# Films that contain indium: ionisation energy and minimum direct gap

For 11 films that contain indium, the table gives the ionisation energy and minimum direct gap calculated with PBEsol in VASP.

| crystal | crystal structure | film | ionisation energy (eV) | minimum direct gap (eV) |
|---|---|---|---|---|
| ScGa2InO6(100) | – | 13 Å, Sc at the surface | 6.5 | 2.377 |
| ScInO3(11-20) | P3m1 | 6.7 Å | 5.3 | 2.086 |
| Ga5In3Bi2N10(11-20) | – | 8 Å, Bi at the surface | 4.7 | 1.438 |
| GaInS2(100) | Pmn2_1 | 7.6 Å | 5.8 | 1.308 |
| AlGa2InSb4(11-20) | P3m1 | 8.8 Å | 4.9 | 1.183 |
| InAlN2(11-20) | P3m1 | 9.9 Å | 5.4 | 1.028 |
| AlGaIn2N4(11-20) | R3m | 6.7 Å | 5.4 | 0.956 |
| NaInSe2(11-20) | R-3m | 5.9 Å | 4.7 | 0.955 |
| Ga5InAs6(010) | Cm | 12.2 Å | 4.9 | 0.876 |
| In2S3(0001) | R-3c | 11.7 Å | 6.8 | 0.875 |
| Al3InSb3As(11-20) | R3m | 13.0 Å | 4.7 | 0.344 |

Minimum direct gap ranges from 0.344 eV for Al3InSb3As(11-20) to 2.377 eV for ScGa2InO6(100). For this set of crystals, ionisation energy and minimum direct gap vary without any clear connection. Minimum direct gap averages 0.878 eV among the 4 crystals that contain aluminium and 1.416 eV among the others.